The table covers 12 films with (11-20) faces that contain oxygen. Its columns give the surface energy, electron affinity and ionisation energy, computed with PBEsol in VASP.

| crystal | crystal structure | film | surface energy (J/m²) | electron affinity (eV) | ionisation energy (eV) |
|---|---|---|---|---|---|
| HfZnO3(11-20) | R3c | 7.9 Å | 1.4 | 3.6 | 6.47 |
| Y2O3(11-20) | P-3m1 | 5.5 Å | 1.6 | 1.6 | 3.85 |
| LaYO3(11-20) | P-3m1 | 5.7 Å | 1.3 | 1.4 | 3.87 |
| YScO3(11-20) | R3c | 11.1 Å | 1.3 | 2.2 | 5.92 |
| Sr2SO(11-20) | R-3m | 3.9 Å | 0.6 | 1.9 | 4.27 |
| MgZnO2(11-20) | P-6m2 | 7.0 Å | 1.2 | 3.5 | 4.84 |
| La3YO6(11-20) | P3m1 | 5.8 Å | 1.2 | 1.3 | 3.81 |
| AlGaO3(11-20) | R3m | 10.8 Å | 1.5 | 4.5 | 6.82 |
| AlAgO2(11-20) | R-3m | 4.3 Å | 1.5 | 3.7 | 5.22 |
| NaMoO2(11-20) | R-3m | 5.6 Å | 1.0 | 2.0 | 2.08 |
| CaAlInO4(11-20) | R3m | 6.8 Å | 0.7 | 3.1 | 5.21 |
| LiNbO3(11-20) | R-3 | 5.2 Å | 0.6 | 3.5 | 7.15 |

- The ionisation energy ranges from 2.08 eV for NaMoO2(11-20) to 7.15 eV for LiNbO3(11-20).
- On the whole, a crystal with a higher ionisation energy also has a larger electron affinity. This is a tendency, not a law.
- Compare LaYO3(11-20) and NaMoO2(11-20). LaYO3(11-20) has the higher ionisation energy, 3.87 eV against 2.08 eV. But its electron affinity, 1.4 eV, is smaller than the 2.0 eV of NaMoO2(11-20).